For 12 crystals of two elements, this entry gives Fermi velocity and density of states near the Fermi level as obtained from WC+SOC calculations in FLEUR. Structural relaxation preceded these calculations and was done with PBE. The mean atomic mass is not a calculated result. It follows from the chemical formula.

```
crystal           mean Fermi velocity (×10⁵ m/s)  mean atomic mass (u)  DOS within 0.2 eV of the Fermi level (states/eV per atom)
CrRe2 (P-3m1)                               4.03                141.47                                                       1.09
LaAg (CsCl type)                            4.48                123.39                                                       1.07
CuW (P4/mmm)                                4.75                123.69                                                       0.81
AgW (Cmmm)                                  5.10                145.86                                                       0.70
AlRu (CsCl type)                            5.44                 64.03                                                       0.80
WMo (Cmmm)                                  7.46                139.90                                                       0.53
GaSe (NiAs type)                            7.82                 74.35                                                       0.30
LiAg (CsCl type)                           10.15                 57.41                                                       0.29
HfN (rock salt)                            10.61                 96.25                                                       0.31
LiAg2 (P-3m1)                              10.87                 74.23                                                       0.29
MgAg (CsCl type)                           12.77                 66.09                                                       0.29
ZnAg (CsCl type)                           14.40                 86.62                                                       0.25
```

CrRe2 shows the highest density of states near the Fermi level in the table (1.09 states/eV per atom), while ZnAg shows the lowest (0.25 states/eV per atom). A higher Fermi velocity goes, on the whole, with a lower density of states near the Fermi level. Compared with AgW, AlRu has a higher Fermi velocity, 5.44 ×10⁵ m/s against 5.10 ×10⁵ m/s. Even so, its density of states near the Fermi level of 0.80 states/eV per atom is higher than that of AgW, 0.70 states/eV per atom.